## Computed maximum gap near the Fermi level and substitution energy for point defects in crystals that contain sulfur

We report the calculated maximum gap near the Fermi level and substitution energy of 7 point defects in crystals that contain sulfur. All values come from PBE runs in VASP 6.6.1.

| crystal | crystal structure | defect | max. gap near the Fermi level (eV) | substitution energy (eV) |
|---|---|---|---|---|
| LiGaS2 | I-42d | Br-doped, cell of 32 atoms | 2.31 | 1.47 |
| TaCu3S4 | P-43m | As-doped, cell of 32 atoms | 1.72 | 1.93 |
| BaSnS2 | P2_1/c | La-doped, cell of 32 atoms | 1.46 | 0.59 |
| MgZnCd2S2O2 | Amm2 | P-doped, cell of 32 atoms | 0.67 | 2.46 |
| ZrSn2S6 | – | Sb-doped, sheet, cell of 27 atoms | 0.47 | 0.68 |
| In2CS | R3m | Ga-doped, cell of 52 atoms | 0.39 | -0.50 |
| SrLiSbS3 | P2_1/c | Co-doped, cell of 24 atoms | 0.31 | 2.83 |

The data give no clear link between the maximum gap near the Fermi level and the substitution energy. The substitution energy spans from -0.50 eV for Ga-doped In2CS to 2.83 eV for Co-doped SrLiSbS3.